Calculated distance to the site's neighbours and change in volume per atom for point defects in crystals that contain potassium

The table below lists the distance to the site's neighbours and change in volume per atom of 14 point defects in crystals that contain potassium, all calculated with PBEsol in Quantum ESPRESSO.

```
crystal    crystal structure                                                             defect  mean distance to neighbours (Å)  change in volume (%)
KBr                CsCl type                                         Se-doped, cell of 32 atoms                           3.4005                   0.1
KReO4                 I4_1/a                                         Sr-doped, cell of 24 atoms                           2.6242                  -5.4
KIn9Co2               P6/mmm                                         Ni-doped, cell of 24 atoms                           2.7281                   0.5
RbKNb2O6                Amm2                                                            16.7% N                           1.9965                  22.1
K2TaNbO6              P4/mmm                                                           8.33% Cl                           2.3746                   6.2
K6BrCl5                 C2/m                                                              20% S                           3.1938                   1.1
K6ZnS4                P6_3mc                                                           12.5% As                           2.4726                   2.4
KHgSb               P6_3/mmc                                                           12.5% Se                           2.7944                  -1.5
KAlTe2                I4/mcm  Si-doped, −2% biaxial strain in the (001) plane, cell of 32 atoms                           2.6644                   0.0
KBiF6               P4_2/mcm                                         Sb-doped, cell of 32 atoms                           1.9112                  -1.2
KBa2Nb3O9              P-3m1                                                            11.1% W                           1.9902                  -0.5
KCr2TlF6               Fm-3m                                         Cd-doped, cell of 40 atoms                           3.0298                  -1.4
KMgF3       cubic perovskite                                         Ag-doped, cell of 35 atoms                           2.7995                  -0.9
Rb2KFeF6               Fm-3m                                         Sr-doped, cell of 40 atoms                           2.3734                  -0.8
```

Sorting by change in volume per atom does not bring the distance to the site's neighbours into any recognisable order here. Taking only the 3 crystals that contain niobium gives a mean distance to the site's neighbours of 2.1204 Å. The rest of the table gives 2.7265 Å.